The table below lists the ionisation energy and band gap of 14 films with (110) faces that contain sulfur. I calculated all values with HSE06 in VASP. For the structures themselves I relied on a prior relaxation with PBEsol.

```
crystal         crystal structure                   film  ionisation energy (eV)  band gap (eV)
AlAgS2(110)                 I-42d                  4.0 Å                    7.01            3.8
ZnS(110)              zinc blende                  3.8 Å                    6.76            4.0
CdS(110)              zinc blende                 10.3 Å                    6.58            2.6
TiSnS4(110)                  Imma                  5.0 Å                    6.55            1.6
Zn2SeS(110)                     –  8 Å, S at the surface                    6.47            3.1
CuBS2(110)                  I-42d                  7.0 Å                    6.19            2.6
HgS(110)              zinc blende                 10.4 Å                    6.05            1.4
Hg2SeS(110)                     –  9 Å, S at the surface                    5.99            1.3
NaBS2(110)                 P2_1/c                  8.5 Å                    5.79            3.1
SnS(110)                rock salt                 12.2 Å                    4.66            1.1
Pb4Se3S(110)               P4/mmm                 15.1 Å                    4.65            1.2
Pb2SeS(110)                  P4mm                 15.3 Å                    4.63            1.1
Pb4TeSe2S(110)               P4mm                  9.2 Å                    4.60            1.0
BaS(110)                rock salt                  6.7 Å                    3.99            2.0
```

- The ionisation energy ranges from 3.99 eV for BaS(110) up to 7.01 eV for AlAgS2(110).
- A higher ionisation energy tends to come with a larger band gap here, although the pattern is not strict.
- Among the exceptions I count TiSnS4(110) and NaBS2(110). Here the crystal with the higher ionisation energy, TiSnS4(110) (6.55 eV against 5.79 eV), has the smaller band gap (1.6 eV against 3.1 eV).
- A similar ionisation energy does not guarantee a similar band gap. For TiSnS4(110) I get 6.55 eV and 1.6 eV, for Zn2SeS(110) 6.47 eV and 3.1 eV.
- I split the table into the 3 crystals that contain lead and the remaining ones. Their mean ionisation energies are 4.63 eV and 6.00 eV.